Calculated transverse speed of sound, volume per atom and Poisson's ratio of crystals that contain titanium

Each row of the table belongs to one of 12 crystals that contain titanium and gives transverse speed of sound, volume per atom and Poisson's ratio, calculated with PET-OMat-S in UPET.

| crystal | structure | transverse speed of sound (km/s) | volume per atom (Å³) | Poisson's ratio |
|---|---|---|---|---|
| TiNbMo2 | C2/m | 2.244 | 16.458 | 0.395 |
| Ti3Co4Cu | R-3m | 2.448 | 12.478 | 0.381 |
| TiNb2N3 | P4/mmm | 3.772 | 10.632 | 0.335 |
| Hf2TiMoN4 | I4/mmm | 3.214 | 10.842 | 0.322 |
| TiTaAlRu | P4mm | 2.643 | 16.005 | 0.317 |
| TiAs | rock salt | 2.928 | 17.510 | 0.311 |
| HfTi4N5 | I4/m | 4.493 | 10.097 | 0.266 |
| Ti4SiN3 | P6_3/mmc | 5.084 | 11.001 | 0.258 |
| HfTiCr2N4 | P2/m | 4.254 | 9.715 | 0.251 |
| HfTiN | Pm | 3.514 | 13.984 | 0.246 |
| Ti12Si4BC | P-62m | 4.551 | 14.486 | 0.239 |
| Sc5TiN6 | P-3m1 | 5.970 | 11.152 | 0.191 |

With 0.395, TiNbMo2 has the highest Poisson's ratio in the table, while Sc5TiN6 has the lowest, 0.191. As a rule, a higher Poisson's ratio goes with a lower transverse speed of sound in this table. Against the trend, the transverse speed of sound of TiNb2N3 (3.772 km/s) is higher than that of TiAs (2.928 km/s), even though the Poisson's ratio of TiNb2N3 is higher, 0.335 against 0.311. The same kind of exception occurs for HfTi4N5 against HfTiN. With 0.266, HfTi4N5 has the higher Poisson's ratio of the two (0.246 for HfTiN), while its transverse speed of sound of 4.493 km/s is higher than the 3.514 km/s of HfTiN.

As with any calculation of this kind, there is no indication of whether all these crystals can be made. Some exist only on paper.